The table lists the ionisation energy, electron affinity and minimum direct gap of 18 films that contain silicon, calculated with r2SCAN in VASP.

| crystal | crystal structure | film | ionisation energy (eV) | electron affinity (eV) | minimum direct gap (eV) |
|---|---|---|---|---|---|
| K2SiF6(110) | Fm-3m | 8.6 Å | 8.76 | 0.869 | 7.89 |
| HfSiO4(110) | I4_1/amd | 4.6 Å | 8.18 | 3.611 | 4.57 |
| SiGeO4(010) | Cmmm | 12.3 Å | 8.14 | 5.089 | 3.07 |
| ThHfSi2O8(100) | I-4m2 | 3.4 Å | 7.26 | 3.034 | 4.33 |
| Li2SiO3(110) | Cmc2_1 | 9.2 Å | 7.13 | 2.092 | 5.25 |
| MgSiO3(11-20) | R3c | 9.7 Å | 6.76 | 2.409 | 4.35 |
| ZnSiP2(110) | I-42d | 7.6 Å | 5.76 | 4.613 | 1.28 |
| Si3As3N(0001) | P6_3/m | 5.7 Å | 5.56 | 4.370 | 1.25 |
| Si3Ge2(001) | C2/m | 5.4 Å, H-capped | 5.44 | 3.011 | 2.43 |
| ZnSiN2(11-20) | P3m1 | 7.6 Å | 5.27 | 3.866 | 1.41 |
| CdSiSbN(11-20) | P3m1 | 3.9 Å | 5.08 | 3.241 | 1.97 |
| Si3Sn(001) | Cmcm | 8.0 Å, H-capped | 4.83 | 3.430 | 1.40 |
| SiGeSn(11-20) | P3m1 | 6.2 Å, H-capped | 4.79 | 3.204 | 1.64 |
| Si2GeSn(11-20) | R3m | 8.3 Å, H-capped | 4.71 | 3.275 | 1.43 |
| SiGe(100) | Ama2 | 9.8 Å, H-capped | 4.64 | 3.419 | 1.22 |
| SiSn(0001) | P-6m2 | 20.9 Å, H-capped | 4.45 | 3.983 | 0.46 |
| Mg2Si(111) | antifluorite | 3.7 Å | 3.65 | 2.498 | 1.43 |
| ZrSiC2(11-20) | R3m | 6.6 Å | 3.61 | 2.685 | 1.09 |

Where the ionisation energy is higher, the minimum direct gap is mostly larger too. Compare ZnSiP2(110) with SiGeSn(11-20): the ionisation energy is 5.76 eV and 4.79 eV respectively, so ZnSiP2(110) has the higher ionisation energy, yet its minimum direct gap is smaller (1.28 eV against 1.64 eV). Likewise, Si3As3N(0001) and Si2GeSn(11-20) do not follow the pattern. Si3As3N(0001) has the higher ionisation energy, 5.56 eV against 4.71 eV. Its minimum direct gap, however, is smaller than the one obtained for Si2GeSn(11-20): 1.25 eV compared with 1.43 eV. The largest minimum direct gap belongs to K2SiF6(110) (7.89 eV) and the smallest to SiSn(0001) (0.46 eV).